This table holds calculated values of the densities of states near the Fermi level for 7 crystals that contain niobium. The calculations were done in VASP 6.6.1 at the r2SCAN+SOC level. The crystal structures were not relaxed with the same method. That step had already been done with PBE. The mean atomic mass is simply worked out from the formula, so it is not a result of the calculations.

```
crystal    structure  DOS within 0.2 eV of the Fermi level (states/eV per atom)  mean atomic mass (u)
TiNbC2        P4/mmm                                                       0.31                    41
NbN          WC type                                                       0.08                    53
NbN      zinc blende                                                       0.66                    53
NbGe2Sn        P-4m2                                                       0.75                    89
NbAlRu2      Heusler                                                       0.04                    81
NbN        rock salt                                                       0.45                    53
NbN        NiAs type                                                       0.18                    53
```

Knowing the mean atomic mass of a crystal here tells us little about its density of states near the Fermi level. The density of states near the Fermi level ranges from 0.04 states/eV per atom for NbAlRu2 up to 0.75 states/eV per atom for NbGe2Sn.